### Table of point defects in crystals that contain zirconium with defect formation energy and outward shift of the neighbours

The table below lists the defect formation energy and outward shift of the neighbours of 13 point defects in crystals that contain zirconium, all calculated with LDA in Quantum ESPRESSO.

| crystal | crystal structure | defect | defect formation energy (eV) | mean outward shift of neighbours (Å) |
|---|---|---|---|---|
| ZrGe5N8 | R-3m | Zr-on-Ge antisite (4-fold site), cell of 28 atoms | -2.91 | 0.12 |
| ZrSi5N8 | I-4 | Zr-on-Si antisite (site 1 of 2), cell of 28 atoms | -0.33 | 0.26 |
| ZrAs | rock salt | As vacancy, cell of 31 atoms | 0.52 | 0.10 |
| ZrHfSi2O8 | I-4m2 | Hf-on-Si antisite (site 2 of 2), cell of 36 atoms | 1.53 | 0.20 |
| ZrNbO4 | P-4m2 | Nb-on-Zr antisite, cell of 24 atoms | 3.27 | -0.03 |
| ZrTiN2 | P4/mmm | Ti vacancy, cell of 31 atoms | 3.40 | 0.12 |
| SrZrN2 | R-3m | Sr vacancy, cell of 27 atoms | 4.80 | 0.10 |
| Zr2SiGeO8 | I-4 | O vacancy (next to 1 Si), cell of 23 atoms | 6.36 | -0.19 |
| Zr3HfO8 | Pmm2 | O vacancy (site 2 of 6), cell of 23 atoms | 6.56 | -0.05 |
| ZrHf3O8 | P-4m2 | O vacancy (site 2 of 4), cell of 47 atoms | 6.80 | -0.05 |
| ZrHfC2 | Pmmn | Zr vacancy, cell of 31 atoms | 9.57 | 0.09 |
| CaZrO3 | P3m1 | Zr vacancy, +2% biaxial strain in the (0001) plane, cell of 29 atoms | 13.01 | -0.29 |
| Ba2ZrTiO6 | Fm-3m | Zr vacancy, cell of 39 atoms | 16.22 | 0.10 |

The largest outward shift of the neighbours in the table belongs to the Zr-on-Si antisite in ZrSi5N8 (0.26 Å). The smallest belongs to the Zr vacancy in CaZrO3 (-0.29 Å). On the whole, outward shift of the neighbours and defect formation energy move in opposite directions here. Where the outward shift of the neighbours is larger, the defect formation energy is usually lower. For the Zr vacancy in Ba2ZrTiO6 and the O vacancy in Zr2SiGeO8, the outward shift of the neighbours is 0.10 Å and -0.19 Å, and the defect formation energy is 16.22 eV and 6.36 eV. Here the crystal with the larger outward shift of the neighbours has the higher defect formation energy, against the tendency. We see the same kind of exception with the Ti vacancy in ZrTiN2 and the As vacancy in ZrAs. Although the outward shift of the neighbours of the Ti vacancy in ZrTiN2 is larger (0.12 Å against 0.10 Å), its defect formation energy is higher: 3.40 eV for the Ti vacancy in ZrTiN2 versus 0.52 eV for the As vacancy in ZrAs. If you take the 7 entries that contain oxygen, their outward shift of the neighbours averages -0.04 Å. For the others the average is 0.13 Å. The defect energies are for neutral defects, with atoms taken from or given to the pure elements.